The following table contains density, elastic constant C44 and Young's modulus for 19 crystals that contain titanium. The values were calculated with UPET 0.3.1 at the PET-OMat-S level.

```
crystal            structure  density (g/cm³)  C44 (GPa)  Young's modulus (GPa)
Ti2Si3C5                 R3m             3.44       51.7                    223
TiAl3Cu                 P3m1             3.84       44.1                    118
TiAl2GaAs4             P-4m2             4.07       21.1                     60
TiB2                  P6/mmm             4.49      246.5                    556
ZrTi3B8               P6/mmm             4.92      241.1                    529
SrTiO3      cubic perovskite             4.97      107.8                    266
ZrTi6CrC4              P-6m2             5.10       37.1                    122
Ti3AlCu2              P4/mmm             5.50       77.5                    115
Ti4PdSi                P-6m2             5.68       39.6                    116
ZrTi3NbN5               I4mm             6.29      109.8                    349
Ti4ZnPbC2              P-6m2             6.81       56.8                    177
TiCrMoN3                P3m1             6.94      112.6                    241
Ti2RuBiO6                 R3             7.09       61.9                    135
Ti2CuRh                 P4mm             7.40       88.5                    150
TiGa2Ag               P4/mmm             7.49       51.1                    127
TiNb2MoN4               P3m1             7.61      202.0                    489
TiTaAlMo               F-43m             8.85       66.5                    112
Li3Ti2Ir3B               R3m            10.05       32.4                    150
TiTa2Co8W               P3m1            11.92       72.5                    253
```

The Young's modulus is mostly higher where the elastic constant C44 is higher. An exception is formed by TiTaAlMo and Li3Ti2Ir3B: the elastic constant C44 of TiTaAlMo (66.5 GPa) is higher than that of Li3Ti2Ir3B (32.4 GPa), yet its Young's modulus (112 GPa) is lower than that of Li3Ti2Ir3B (150 GPa).

The Young's modulus ranges from 60 GPa for TiAl2GaAs4 to 556 GPa for TiB2. The 3 crystals that contain boron have a mean Young's modulus of 412 GPa, the others one of 191 GPa.